Calculations with PBE in VASP 6.6.1 were carried out for 18 films that contain arsenic, and the resulting mean nearest-neighbour distance and ionisation energy are collected in the table.

```
crystal            crystal structure   film  mean nearest-neighbour distance (Å)  ionisation energy (eV)
Nb2AsP(010)                     Imm2  3.4 Å                                2.450                   4.860
AlB2AsP2(11-20)                 P3m1  3.5 Å                                1.967                   5.633
Ga5SbAs4(11-20)                  R3m  6.2 Å                                2.500                   4.919
GaInSbAs(11-20)                 P3m1  4.4 Å                                2.548                   5.190
Al3Ga2As5(11-20)                 R3m  6.1 Å                                2.470                   5.213
Al4SbAs2P(11-20)                P3m1  4.1 Å                                2.411                   5.560
AlGaInAs3(010)                  Imm2  6.2 Å                                2.522                   5.002
GaInBiAs(11-20)                  R3m  6.7 Å                                2.606                   4.472
Al3Ga2Sb4As(100)                Imm2  8.7 Å                                2.622                   4.734
In3SbAsN(11-20)                 P3m1  6.3 Å                                2.454                   4.771
Al2InAs2P(100)                  Imm2  4.1 Å                                2.404                   5.534
Ga2InSb2As(11-20)               P3m1  6.6 Å                                2.622                   4.773
CaGa2As2(11-20)                 R-3m  4.0 Å                                2.536                   4.074
Al3Ga2As3P2(100)                Imm2  8.0 Å                                2.390                   5.350
GaInAsP(11-20)                   R3m  6.2 Å                                2.441                   5.133
In5Sb2As3(100)                  Imm2  9.0 Å                                2.703                   4.756
Al5As2P3(11-20)                  R3m  4.0 Å                                2.332                   5.868
Al4As3F3(010)                     Cm  7.9 Å                                2.058                   5.660
```

Where a crystal has a larger mean nearest-neighbour distance than another, its ionisation energy is in most cases lower. An exception is found for GaInSbAs(11-20) and In3SbAsN(11-20): GaInSbAs(11-20) has the larger mean nearest-neighbour distance of the two (2.548 Å against 2.454 Å), yet its ionisation energy is higher (5.190 eV against 4.771 eV). Although the mean nearest-neighbour distance is nearly equal for GaInSbAs(11-20) (2.548 Å) and CaGa2As2(11-20) (2.536 Å), their ionisation energy differs clearly: 5.190 eV against 4.074 eV.